## Mean nearest-neighbour distance and net spin moment per atom of crystals that contain selenium, calculated values

The following table gives the mean nearest-neighbour distance and net spin moment per atom for 7 crystals that contain selenium. These values come from PBE+D3(BJ) calculations carried out in GPAW.

| crystal | structure | mean nearest-neighbour distance (Å) | net moment per atom (μB) |
|---|---|---|---|
| FeSe2 | CdI2 type | 2.393 | 0.49 |
| VSn2Te3Se3 | P3m1 | 2.739 | 0.14 |
| Zr3V2Se8S2 | P3m1 | 2.574 | 0.14 |
| Ti3V2Se8S2 | P3m1 | 2.481 | 0.12 |
| VInSe4 | P2/m | 2.529 | 0.07 |
| NbRe3Se4S4 | P3m1 | 2.458 | 0.03 |
| NbReTe2Se2 | P3m1 | 2.614 | 0.02 |

No systematic trend connects the net spin moment per atom with the mean nearest-neighbour distance in the table. Of the crystals in the table, VSn2Te3Se3 has the largest mean nearest-neighbour distance (2.739 Å) and FeSe2 the smallest mean nearest-neighbour distance (2.393 Å).